Below you will find 10 crystals that contain aluminium. Their formation energy and electronic permittivity were computed with PBEsol in Quantum ESPRESSO 7.5. We list the mean atomic mass for reference. It is obtained from the formula alone.

\begin{tabular}{lrrr}
\hline
crystal & formation energy (eV/atom) & mean atomic mass (u) & electronic relative permittivity \\
\hline
Al2GaF9 (P-3m1) & -3.24 & 24.6 & 1.99 \\
AlHO2 (Pa-3) & -2.25 & 15.0 & 3.46 \\
AlBN2 (C2) & -1.16 & 16.5 & 5.02 \\
ScAl3N4 (P3m1) & -1.50 & 22.7 & 5.32 \\
Sc2AlN3 (I-4m2) & -1.57 & 26.5 & 6.26 \\
YAl2InN4 (P3m1) & -0.99 & 39.2 & 6.37 \\
LiAlTe2 (I-42d) & -0.66 & 72.3 & 6.38 \\
AlCoO3 (R-3) & -2.02 & 26.8 & 7.42 \\
Y2AlInN4 (Pmm2) & -1.10 & 47.0 & 8.44 \\
YScAlInN4 (Cm) & -1.17 & 41.5 & 8.86 \\
\hline
\end{tabular}

Crystals with a higher mean atomic mass tend to have a higher electronic permittivity as well, though not in every case. Compare Al2GaF9 with AlBN2: Al2GaF9 has a higher mean atomic mass (24.6 u versus 16.5 u), and still its electronic permittivity of 1.99 is lower than the 5.02 of AlBN2. LiAlTe2 is also an exception when compared with YScAlInN4. Its mean atomic mass is higher, 72.3 u compared with 41.5 u, while its electronic permittivity is lower, 6.38 compared with 8.86. Crystals that contain indium (3 of them) have a mean electronic permittivity of 7.89, whereas the other crystals average 5.12. Among these crystals, YScAlInN4 has the highest electronic permittivity (8.86) and Al2GaF9 the lowest (1.99).

Calculations of this kind do not tell us whether all of these crystals can actually be made. Some of them exist only on paper.